Films with (010) faces, mean nearest-neighbour distance, density of states near the Fermi level, work function and surface energy

The table below holds the mean nearest-neighbour distance, density of states near the Fermi level, work function and surface energy for 9 films with (010) faces. All values are computed with PBE in VASP.

| crystal | crystal structure | film | mean nearest-neighbour distance (Å) | DOS within 0.2 eV of the Fermi level (states/eV per atom) | work function (eV) | surface energy (J/m²) |
|---|---|---|---|---|---|---|
| TiIrO4(010) | Cmmm | 6.5 Å | 1.92 | 0.651 | 6.1 | 0.8 |
| TiCrO4(010) | Cmmm | 9.7 Å | 1.89 | 0.331 | 5.9 | 0.5 |
| PdSe2(010) | Pa-3 | 6.3 Å | 2.49 | 0.248 | 5.1 | 0.2 |
| FeCo(010) | Cmmm | 10.1 Å | 2.42 | 0.911 | 4.9 | 2.3 |
| TaW(010) | Cmmm | 11.5 Å | 2.76 | 0.809 | 4.8 | 2.7 |
| PdPtSi2(010) | Pmc2_1 | 12.1 Å | 2.42 | 0.481 | 4.8 | 1.9 |
| CoAuSi2(010) | Pmc2_1 | 6.0 Å | 2.33 | 0.733 | 4.4 | 1.3 |
| Al2NiAg(010) | C2/m | 4.3 Å | 2.55 | 0.824 | 4.4 | 1.3 |
| Ta2VCN2(010) | Amm2 | 4.5 Å | 1.93 | 0.831 | 4.0 | 3.2 |

In this table FeCo(010) reaches the highest density of states near the Fermi level, 0.911 states/eV per atom, while PdSe2(010) has the lowest density of states near the Fermi level, 0.248 states/eV per atom. Most crystals with a higher density of states near the Fermi level also come out with a higher surface energy. This does not hold for CoAuSi2(010) and PdPtSi2(010): CoAuSi2(010) has the higher density of states near the Fermi level of the two, 0.733 states/eV per atom against 0.481 states/eV per atom, and still the lower surface energy, 1.3 J/m² against 1.9 J/m². The density of states near the Fermi level hardly differs between Al2NiAg(010) and Ta2VCN2(010), at 0.824 states/eV per atom and 0.831 states/eV per atom, yet the surface energy is 1.3 J/m² for Al2NiAg(010) and 3.2 J/m² for Ta2VCN2(010).